**Transverse speed of sound and density for a set of crystals that contain tin**

Below are 9 crystals that contain tin with their transverse speed of sound and density, as calculated using the unnamed plane-wave code with PBE.

```
crystal      structure  transverse speed of sound (km/s)  density (g/cm³)
SnSiO4           P-3m1                             3.039             2.61
CdSnP2           I-42d                             2.495             4.65
NiSnPF          P4/mmm                             2.232             5.42
NbSn3S8           R-3m                             2.220             4.03
SnSiO4             I-4                             2.112             3.16
SrCa3Hg2Sn2      P-4m2                             2.110             5.93
MnSn3Te4         Pm-3m                             2.063             6.17
ZnSn3Te4         Pm-3m                             1.986             6.28
SrSn3Te4         Pm-3m                             1.972             5.77
```

Crystals with a higher transverse speed of sound mostly have a lower density, though not in every case. Compare CdSnP2 with SnSiO4 (I-4). The transverse speed of sound of CdSnP2 is higher (2.495 km/s against 2.112 km/s), yet its density (4.65 g/cm³) is higher than that of SnSiO4 (I-4) (3.16 g/cm³).